### Maximum atomic spin moment and Fermi velocity of crystals that contain gallium

Calculated maximum atomic spin moment and Fermi velocity of 11 crystals that contain gallium (PBEsol, the unnamed code). The formula alone gives the mean atomic mass. It is not a calculated result.

```
crystal   structure  mean atomic mass (u)  max. spin moment of an atom (μB)  mean Fermi velocity (×10⁵ m/s)
GaCuO2         P3m1                    41                             0.072                             1.3
CrGaCo2     Heusler                    60                             1.450                             1.3
ErGa3    Cu3Au type                    94                             2.514                             1.4
Mn3Ga         Fm-3m                    59                             2.479                             1.5
MnGaCo2     Heusler                    61                             2.575                             1.9
GaFe2Co       F-43m                    60                             2.556                             2.5
GaFe3    Cu3Au type                    59                             2.320                             2.6
MnGaNi2     Heusler                    61                             3.183                             4.2
MnGaNi2      I4/mmm                    61                             3.117                             4.4
GaFeCo2     Heusler                    61                             2.729                             5.9
MnGaPt2     Heusler                   129                             3.651                             6.1
```

Fermi velocity and maximum atomic spin moment tend to rise together. GaFe3 is an exception: its Fermi velocity is higher than that of ErGa3 (2.6 ×10⁵ m/s against 1.4 ×10⁵ m/s), yet its maximum atomic spin moment is smaller (2.320 μB against 2.514 μB). The tendency fails for GaFeCo2 and MnGaNi2 (Heusler) too: although the Fermi velocity of GaFeCo2 (5.9 ×10⁵ m/s) is higher than that of MnGaNi2 (Heusler) (4.2 ×10⁵ m/s), its maximum atomic spin moment (2.729 μB) is smaller than that of MnGaNi2 (Heusler) (3.183 μB).